Table of band gap, ionisation energy and electron affinity for films that contain oxygen

Listed here are 7 films that contain oxygen with their band gap, ionisation energy and electron affinity, calculated at the PBEsol level using VASP 6.6.1. The structures used here had previously been relaxed with PBE.

| crystal | crystal structure | film | band gap (eV) | ionisation energy (eV) | electron affinity (eV) |
|---|---|---|---|---|---|
| Sr2MgB2O6(100) | C2/m | 12.0 Å | 3.36 | 4.4 | 1.077 |
| Y2O3(0001) | R-3c | 15.2 Å | 2.41 | 3.5 | 1.110 |
| LaAsO3(001) | P2_1/m | 6.1 Å | 3.11 | 5.1 | 2.001 |
| HfTiO4(100) | Pmn2_1 | 5.9 Å | 4.06 | 7.6 | 3.543 |
| ZrTiO4(100) | C2/m | 5.1 Å | 2.23 | 6.0 | 3.745 |
| SrTiO3(100) | I4/mcm | 11.1 Å | 2.46 | 6.2 | 3.760 |
| TiO2(100) | C2/m | 5.9 Å | 3.28 | 7.9 | 4.619 |

The table shows a general trend of higher ionisation energies in crystals with larger electron affinities. Compared with Sr2MgB2O6(100), Y2O3(0001) has a larger electron affinity, 1.110 eV against 1.077 eV. Its ionisation energy, however, is lower: 3.5 eV for Y2O3(0001) and 4.4 eV for Sr2MgB2O6(100). The 4 crystals that contain titanium have a mean electron affinity of 3.917 eV, and the others one of 1.396 eV. The electron affinity is largest for TiO2(100) and smallest for Sr2MgB2O6(100), with values of 4.619 eV and 1.077 eV.